## Density of states near the Fermi level and maximum shift of a host atom for a set of point defects in crystals that contain boron

Calculations with PBE, performed in GPAW 26.7.0, provide the density of states near the Fermi level and maximum shift of a host atom of the 8 point defects in crystals that contain boron gathered in the following table.

```
crystal  crystal structure                                                                 defect  DOS within 0.4 eV of the Fermi level (states/eV per atom)  max. shift of a host atom (Å)
ScTaB4                Pmmm  Sc vacancy, −1.5% biaxial strain in the (001) plane, cell of 23 atoms                                                       0.17                          0.034
ScNbB2              Pmc2_1                                    Sc-on-Nb antisite, cell of 32 atoms                                                       0.54                          0.047
YB4                 P4/mbm                                            Y vacancy, cell of 39 atoms                                                       0.14                          0.084
GaBBi2                P3m1                                      Ga interstitial, cell of 37 atoms                                                       0.28                          0.155
HfB2                P6/mmm                                       O interstitial, cell of 25 atoms                                                       0.14                          0.173
MnB2                P6/mmm                                       B interstitial, cell of 25 atoms                                                       0.36                          0.414
LiGeB4                Pmmm                              B vacancy (site 1 of 2), cell of 23 atoms                                                       0.20                          0.479
ZrB2                P6/mmm                                       B interstitial, cell of 25 atoms                                                       0.15                          0.705
```

There is no evident connection here between the maximum shift of a host atom and the density of states near the Fermi level.